For 16 crystals of space group P3m1 that contain selenium, we calculated the formation energy, density and mean nearest-neighbour distance with rev-vdW-DF2 in VASP, and the results are collected below. The mean atomic mass was worked out from the formula of each crystal, not from the calculations.

```
crystal,mean atomic mass (u),formation energy (eV/atom),density (g/cm³),mean nearest-neighbour distance (Å)
MoSeS,68.99,-0.62,6.1,2.468
WSn3SeS7,70.28,-0.45,5.3,2.559
ZrHfSeS3,74.14,-1.63,5.4,2.576
Mo4TeSe4S3,76.96,-0.74,6.4,2.495
Mo4Te2Se3S3,81.01,-0.66,6.5,2.524
GaGe2SbSe5,81.29,-0.30,5.7,2.736
ZrMoTeSe3,91.95,-0.75,6.5,2.658
Zr2TiTa2Se10,92.13,-1.07,6.7,2.632
VPtSnSe6,93.17,-0.42,6.9,2.596
ReMoSn2Se8,95.95,-0.17,7.0,2.655
PtMo3Te3Se5,105.05,-0.36,7.8,2.600
TiWTe2Se2,107.47,-0.54,7.5,2.624
AlAuBi2Se5,115.20,-0.33,7.8,2.767
Zr2W2Te5Se3,118.75,-0.54,7.6,2.723
W2Mo2Te7Se,127.65,-0.20,8.6,2.704
Hg2SnTe2Se,142.34,-0.17,8.5,3.008
```

Of all the entries, Hg2SnTe2Se comes out with the largest mean nearest-neighbour distance (3.008 Å) and MoSeS with the smallest mean nearest-neighbour distance (2.468 Å). Broadly speaking, crystals whose mean atomic mass is higher mostly have a larger mean nearest-neighbour distance too.

This does not hold for TiWTe2Se2 and GaGe2SbSe5. The mean atomic mass of TiWTe2Se2 is higher (107.47 u against 81.29 u), but its mean nearest-neighbour distance of 2.624 Å is smaller than the 2.736 Å of GaGe2SbSe5. The same happens with PtMo3Te3Se5 and ZrMoTeSe3: PtMo3Te3Se5 has the higher mean atomic mass (105.05 u vs 91.95 u), while its mean nearest-neighbour distance (2.600 Å) is smaller than that of ZrMoTeSe3 (2.658 Å).